### Results for point defects in crystals that contain gold: change in volume per atom and distance to the site's neighbours

Calculations with HSE06 in the unnamed plane-wave code yield the change in volume per atom and distance to the site's neighbours of 10 point defects in crystals that contain gold, which the table collects.

| crystal | crystal structure | defect | change in volume (%) | mean distance to neighbours (Å) |
|---|---|---|---|---|
| Sr2AlGa3Au4 | C222 | Pd-doped, cell of 30 atoms | −0.46 | 2.5434 |
| SrGa2Au2 | Cmme | Al-doped, cell of 30 atoms | −0.37 | 2.5892 |
| Cu3Au | Cu3Au type | Pt-doped, cell of 32 atoms | −0.86 | 2.6367 |
| Ba3Zn2Au2P4 | P-3m1 | Ag-doped, cell of 44 atoms | 0.23 | 2.6554 |
| CuAu | P4/mmm | Ag-doped, cell of 32 atoms | 0.05 | 2.7691 |
| Ti3Au | Pm-3n | 25% Ni | −2.33 | 2.7755 |
| AuSn | NiAs type | 6.25% Ga | 0.54 | 2.8618 |
| Ag2Au7 | P-31m | Cd-doped, cell of 27 atoms | 0.58 | 2.9208 |
| Au5Sn | R32 | Sb-doped, cell of 24 atoms | 2.47 | 3.0451 |
| La3Au3Bi4 | I-43d | Cd-doped, cell of 40 atoms | 0.61 | 3.1189 |

In most cases, where the change in volume per atom is larger, the distance to the site's neighbours is larger too. Al-doped SrGa2Au2 and Ti3Au with 25% Ni depart from this pattern. The change in volume per atom is larger for Al-doped SrGa2Au2 (−0.37 %) than for Ti3Au with 25% Ni (−2.33 %), yet the distance to the site's neighbours of Al-doped SrGa2Au2, at 2.5892 Å, is smaller than the 2.7755 Å found for Ti3Au with 25% Ni. No crystal here exceeds Sb-doped Au5Sn in change in volume per atom, and none falls below Ti3Au with 25% Ni.